Screening of crystals that contain iron: bulk modulus, volume per atom, formation energy and shear modulus

For each of 10 crystals that contain iron, the bulk modulus, volume per atom, formation energy and shear modulus given in the table were obtained from PET-OMat-S calculations carried out with UPET.

\begin{tabular}{lrrrr}
\hline
crystal & bulk modulus (GPa) & volume per atom (Å³) & formation energy (eV/atom) & shear modulus (GPa) \\
\hline
MnCrFe8Si2B4 (I4/m) & 192.3 & 9.8 & -0.3520 & 116.4 \\
Mn3Fe2Ni4Pt3 (Pm) & 135.9 & 12.0 & -0.1496 & 109.1 \\
Fe2CoPtB4 (Pm) & 263.1 & 8.6 & -0.2180 & 106.5 \\
MnFe2Ni9 (P4/mmm) & 167.8 & 11.1 & -0.1013 & 93.9 \\
FeCo3Ni3Ru (Pmm2) & 174.9 & 11.4 & 0.0537 & 90.1 \\
FeNiPdPt (R3m) & 184.5 & 13.6 & -0.0413 & 70.1 \\
Fe4CoNi2Pd (Amm2) & 151.2 & 12.0 & 0.0194 & 52.3 \\
Fe3Co2Pt (Cmmm) & 173.4 & 12.4 & -0.0537 & 49.3 \\
FeMoPbP (Pm) & 89.5 & 16.8 & 0.0636 & 44.0 \\
Fe4Co3Pt (Im-3m) & 161.9 & 12.3 & -0.0298 & 43.7 \\
\hline
\end{tabular}

The data suggest an inverse tendency: where the shear modulus is higher, the formation energy is usually lower. FeCo3Ni3Ru and Fe3Co2Pt go against this tendency. FeCo3Ni3Ru has the higher shear modulus of the two (90.1 GPa against 49.3 GPa). Yet its formation energy is higher: 0.0537 eV/atom against -0.0537 eV/atom. The shear modulus ranges from 43.7 GPa for Fe4Co3Pt to 116.4 GPa for MnCrFe8Si2B4.

Whether all of these crystals can actually be made is not shown by calculations of this kind, and some of them exist only on paper.